Using MACE with MACE-MPA-0+D3(BJ), the longitudinal speed of sound and Young's modulus were calculated for 21 crystals that contain oxygen, and the table below gives the values.

| crystal | structure | longitudinal speed of sound (km/s) | Young's modulus (GPa) |
|---|---|---|---|
| TiSiO4 | Cmmm | 10.54 | 395.0 |
| SiGeSn2O8 | Pmmm | 7.80 | 298.2 |
| HfO2 | Pca2_1 | 5.93 | 286.0 |
| ScTiO3 | Pmn2_1 | 8.15 | 249.1 |
| ZrHfSiGeO8 | I-4 | 7.23 | 248.8 |
| Ba4Hf2TiSnO12 | I4/mmm | 6.25 | 245.3 |
| ScNbSiGeO8 | I-4m2 | 8.25 | 208.9 |
| AlIn7O12 | P1 | 6.10 | 188.8 |
| Li2TaNbO6 | R3 | 6.08 | 188.6 |
| Y2TaNbO8 | P2 | 6.05 | 170.3 |
| NaLiTaNbO6 | R3 | 5.86 | 164.8 |
| SnTeO4 | Cmmm | 6.30 | 155.3 |
| AlInCu2O4 | Pnnm | 6.15 | 139.7 |
| BaSr4O5 | Immm | 5.50 | 134.4 |
| Zn2Cd2GePbO8 | Pmm2 | 5.14 | 109.7 |
| Y2Bi3SbBr2O8 | I4mm | 4.30 | 103.3 |
| HfSiGe2N4O2 | P1 | 4.86 | 103.0 |
| Zr2HfSnO8 | C222 | 5.88 | 89.8 |
| NaAgO | P4/mmm | 4.19 | 81.0 |
| ZnCdSiO4 | I2_12_12_1 | 5.24 | 71.0 |
| AuSbO4 | C2/c | 3.13 | 48.5 |

In most cases, a crystal with a higher longitudinal speed of sound also has a higher Young's modulus. For SnTeO4 and HfO2 the tendency does not hold. With 6.30 km/s, the longitudinal speed of sound of SnTeO4 is higher than the 5.93 km/s of HfO2, yet its Young's modulus, 155.3 GPa, is lower than 286.0 GPa. Among these crystals, the highest Young's modulus belongs to TiSiO4 (395.0 GPa) and the lowest Young's modulus to AuSbO4 (48.5 GPa).